**Computed density and mean nearest-neighbour distance for crystals that contain vanadium**

The following table gives calculated density and mean nearest-neighbour distance for 15 crystals that contain vanadium. The calculations used PET-MAD-S 1.6 and were carried out in UPET 0.3.1. Note for newcomers: the mean atomic mass column comes from the chemical formula, not from the calculations.

| crystal | density (g/cm³) | mean nearest-neighbour distance (Å) | mean atomic mass (u) |
|---|---|---|---|
| ZrV9 (P-6m2) | 6.24 | 2.69 | 54.97 |
| VMoSi3Ge (Amm2) | 6.33 | 2.58 | 50.63 |
| V5Al (Cmmm) | 5.71 | 2.54 | 46.95 |
| V3Pt (Pm-3n) | 10.51 | 2.47 | 86.98 |
| Ti3VSi8 (Amm2) | 4.22 | 2.46 | 34.94 |
| Ta4VWC6 (P3m1) | 13.43 | 2.19 | 85.89 |
| Ti3V3Al2C4 (P-3m1) | 4.70 | 2.17 | 33.20 |
| NbV2N3 (P-6m2) | 7.02 | 2.10 | 39.47 |
| VWCN (R3m) | 11.18 | 2.08 | 65.20 |
| ScV2N2Cl (P-6m2) | 4.76 | 2.06 | 35.05 |
| NaLiV2O4 (P-3m1) | 4.63 | 2.04 | 24.48 |
| VAg3O4 (I-42m) | 5.98 | 1.95 | 54.82 |
| VCdBiO6 (P-1) | 6.52 | 1.89 | 52.04 |
| Li2NbVO6 (R3) | 4.22 | 1.84 | 25.37 |
| LiVO3 (R-3) | 3.62 | 1.79 | 21.18 |

Of the crystals listed, Ta4VWC6 has the highest density (13.43 g/cm³) and LiVO3 has the lowest density (3.62 g/cm³). The table shows a positive tendency between density and mean atomic mass. A higher density mostly comes with a higher mean atomic mass.

A counterexample: NbV2N3 (density 7.02 g/cm³, mean atomic mass 39.47 u) and VAg3O4 (density 5.98 g/cm³, mean atomic mass 54.82 u). The density of NbV2N3 is higher, yet its mean atomic mass is lower. VAg3O4 has heavier atoms than NbV2N3, yet it is less dense. This follows from the volume per atom, 15.21 Å³ for VAg3O4 against 9.33 Å³ for NbV2N3, because density is mean atomic mass divided by volume per atom. The 3 crystals that contain carbon have a mean density of 9.77 g/cm³. The others average 5.81 g/cm³.